### Crystals of four elements: calculated volume per atom and effective electron mass

This section collects the volume per atom and effective electron mass of 13 crystals of four elements. Every value was obtained from PBEsol calculations carried out in Quantum ESPRESSO 7.5.

| crystal | structure | volume per atom (Å³) | electron mass (mₑ) |
|---|---|---|---|
| Li4ZrTiO6 | C2 | 9.239 | 0.997 |
| Li2ZrMoO6 | R3 | 10.620 | 2.691 |
| BaZrAl2O6 | R32 | 10.825 | 1.090 |
| MgZnGe2O6 | C2/c | 11.076 | 0.309 |
| ScGaCu2O4 | P-6m2 | 11.725 | 0.591 |
| Hf2Si3GeN8 | Pm | 12.571 | 0.512 |
| NaCuI2O6 | Pc | 16.099 | 0.689 |
| Al3Ga2P4N | Imm2 | 17.998 | 0.428 |
| ZnIn4CdS8 | F-43m | 21.966 | 0.117 |
| K2ZnCl2F2 | I4/mmm | 22.493 | 0.509 |
| Ga5SbAs2P2 | I-4m2 | 22.656 | 0.047 |
| Mg6AsP2Br3 | R32 | 24.740 | 0.216 |
| AlInHgSe4 | I-4 | 26.951 | 0.113 |

At 26.951 Å³, the volume per atom of AlInHgSe4 is largest among these crystals, and at 9.239 Å³, that of Li4ZrTiO6 is smallest. In these crystals, a larger volume per atom generally goes along with a smaller effective electron mass. A counterexample is provided by NaCuI2O6, whose volume per atom of 16.099 Å³ is larger than the 11.076 Å³ of MgZnGe2O6, while its effective electron mass of 0.689 mₑ is larger than that of MgZnGe2O6, which is 0.309 mₑ. For the 6 crystals that contain oxygen, the volume per atom averages 11.597 Å³. The remaining entries average 21.339 Å³. The volume per atom is nearly identical for Li2ZrMoO6 and BaZrAl2O6, at 10.620 Å³ and 10.825 Å³, but their effective electron mass differs markedly, being 2.691 mₑ and 1.090 mₑ respectively.